# The transverse speed of sound, mean nearest-neighbour distance and shear modulus of crystals that contain titanium

I ran PET-MAD-S 1.6 calculations in UPET 0.3.1 for 19 crystals that contain titanium, and the table below gives the transverse speed of sound, mean nearest-neighbour distance and shear modulus that came out of them.

\begin{tabular}{lrrrr}
\hline
crystal & structure & transverse speed of sound (km/s) & mean nearest-neighbour distance (Å) & shear modulus (GPa) \\
\hline
Hf2Ti2SeS7 & Cm & 2.48 & 2.4555 & 29.6 \\
TiAl3 & I4/mmm & 5.05 & 2.7062 & 87.2 \\
TiO2 & P3\_221 & 2.60 & 1.8083 & 15.1 \\
Ti2NbVSi8 & C222 & 5.22 & 2.5040 & 128.2 \\
TiMoGe2 & P4mm & 3.34 & 2.6591 & 86.2 \\
TiSnC2 & P-4m2 & 3.33 & 2.0939 & 59.8 \\
TiTaS2 & Imm2 & 3.34 & 2.4873 & 90.1 \\
Ti3S4 & P6\_3/m & 3.82 & 2.4268 & 49.8 \\
TiCu2WO6 & R-3 & 3.36 & 1.9467 & 82.1 \\
Ti2NbCN2 & Imm2 & 4.86 & 2.1322 & 146.2 \\
TiNbC2 & P4/mmm & 5.32 & 2.2087 & 179.8 \\
Ti2TaGe6 & C222 & 3.23 & 2.6391 & 86.7 \\
CaTiO3 & cubic perovskite & 5.36 & 2.0847 & 113.5 \\
HfTiW2O8 & Cmmm & 3.37 & 1.9936 & 100.3 \\
TiMoC & I-4m2 & 3.93 & 2.0463 & 103.6 \\
TiVGe2 & Pmmm & 2.69 & 2.5896 & 48.8 \\
HfTiC2 & P4/nmm & 4.39 & 2.1803 & 175.0 \\
TiV2C3 & Immm & 5.48 & 2.0847 & 165.9 \\
HfTiTaN3 & P3m1 & 3.20 & 2.1769 & 120.0 \\
\hline
\end{tabular}

The shear modulus and the transverse speed of sound broadly go together here, so that a higher shear modulus usually comes with a higher transverse speed of sound. HfTiTaN3 and Ti3S4 go against the trend. With a shear modulus of 120.0 GPa, HfTiTaN3 lies above Ti3S4 at 49.8 GPa, while its transverse speed of sound is lower, at 3.20 km/s against 3.82 km/s. TiAl3 and TiMoGe2 have nearly the same shear modulus, 87.2 GPa and 86.2 GPa, yet their transverse speeds of sound differ clearly, at 5.05 km/s and 3.34 km/s. The highest shear modulus belongs to TiNbC2 and the lowest shear modulus belongs to TiO2, with values of 179.8 GPa and 15.1 GPa.